### Calculated distance to the site's neighbours, change in volume per atom and density of states near the Fermi level for lanthanum-doped crystals

Below you will find 8 lanthanum-doped crystals. Their distance to the site's neighbours, change in volume per atom and density of states near the Fermi level were calculated with PBE, and the unnamed code was the program used.

| crystal | crystal structure | defect | mean distance to neighbours (Å) | change in volume (%) | DOS within 0.4 eV of the Fermi level (states/eV per atom) |
|---|---|---|---|---|---|
| SrCa5 | C2/m | La-doped, cell of 36 atoms | 3.898 | -1.00 | 1.3 |
| Lu8Te | P-62m | La-doped, cell of 27 atoms | 3.556 | 0.98 | 1.1 |
| CaSi2 | R-3m | La-doped, cell of 24 atoms | 3.111 | 0.43 | 0.2 |
| YScCo4B4 | P4/mmm | La-doped, cell of 40 atoms | 2.983 | 1.72 | 0.5 |
| Sr2HfRuO6 | C2/m | La-doped, cell of 40 atoms | 2.814 | 0.11 | 0.3 |
| Ba2YCu3O8 | P4/mmm | La-doped, cell of 28 atoms | 2.625 | -1.05 | 0.4 |
| HfB2 | P6/mmm | La-doped, cell of 54 atoms | 2.617 | 2.41 | 0.1 |
| SrCu2O3 | Pmmn | La-doped, cell of 48 atoms | 2.576 | -0.13 | 0.3 |

Looking down the column, La-doped SrCa5 has the largest distance to the site's neighbours in the table (3.898 Å), while La-doped SrCu2O3 has the smallest (2.576 Å). One trend stands out: when the distance to the site's neighbours is larger, the density of states near the Fermi level is in most cases higher too. Exceptions do occur, such as La-doped CaSi2 compared with La-doped Ba2YCu3O8. With 3.111 Å against 2.625 Å, La-doped CaSi2 has the larger distance to the site's neighbours, but its density of states near the Fermi level (0.2 states/eV per atom) is lower than that of La-doped Ba2YCu3O8 (0.4 states/eV per atom). Splitting the table into two groups helps. Those that contain oxygen, 3 crystals in all, average 2.672 Å in distance to the site's neighbours, compared with 3.233 Å for the rest.